**Band gap, effective hole mass and effective electron mass in crystals that contain oxygen**

What follows is a table of 8 crystals that contain oxygen. For each, the band gap, effective hole mass and effective electron mass come from calculations with PBE+D3, carried out in SIESTA.

| crystal | band gap (eV) | hole mass (mₑ) | electron mass (mₑ) |
|---|---|---|---|
| Ba5CdO6 (Pmmm) | 1.416 | 0.95 | 0.4 |
| CdSnO2 (P4mm) | 0.751 | 0.76 | 0.4 |
| MgZnSn2O6 (R3) | 1.656 | 2.19 | 0.2 |
| In2Ag3BiO6 (C2/m) | 1.733 | 1.67 | 0.9 |
| MgZnCdO3 (Cm) | 0.877 | 0.61 | 0.2 |
| MgZnSiO4 (Imma) | 3.065 | 1.14 | 0.3 |
| SiGe3As4O2 (P1) | 0.451 | 0.38 | 0.3 |
| CaCdC2O6 (R-3) | 3.526 | 2.03 | 0.8 |

Of all the crystals in the table, CaCdC2O6 has the largest band gap, at 3.526 eV, and SiGe3As4O2 has the smallest, at 0.451 eV. There is a general tendency in the table for a larger band gap to go along with a larger effective hole mass. The tendency does not hold everywhere. Compared with MgZnSn2O6, MgZnSiO4 has a larger band gap (3.065 eV against 1.656 eV) but a smaller effective hole mass (1.14 mₑ against 2.19 mₑ).

It is well known that PBE+D3 tends to give band gaps below the measured values.